### Crystals of two elements and their calculated volume per atom, minimum direct gap and density

We consider 11 crystals of two elements. Their volume per atom, minimum direct gap and density were calculated at the MS2 level with VASP 6.6.1 and are listed in the table.

```
crystal    structure  volume per atom (Å³)  minimum direct gap (eV)  density (g/cm³)
LiO         P4_2/mnm                  9.57                      4.1            1.989
BeO      zinc blende                  6.81                      8.2            3.050
BP       zinc blende                 11.55                      4.2            3.002
InP         wurtzite                 25.73                      1.1            4.704
ScAs     zinc blende                 28.56                      1.8            3.485
RuAs2           Pnnm                 16.53                      1.0            8.404
CdF2        fluorite                 13.18                      3.8            6.316
SrSe       rock salt                 30.78                      3.2            4.494
BeO         wurtzite                  6.82                      8.2            3.043
SnO2          C222_1                 22.54                      2.6            3.701
Ta2O5         I4/mmm                 18.83                      1.8            5.567
```

Of all entries, SrSe shows the largest volume per atom and BeO (zinc blende) the smallest, at 30.78 Å³ and 6.81 Å³ respectively. As a rule, though not without exceptions, the crystals with the larger volumes per atom show the smaller minimum direct gaps.

SrSe runs against this trend. Its volume per atom is larger than that of RuAs2 (30.78 Å³ against 16.53 Å³), yet its minimum direct gap is larger (3.2 eV against 1.0 eV). A mean volume per atom of 12.91 Å³ is found for the 5 crystals that contain oxygen, compared with 21.05 Å³ for the rest.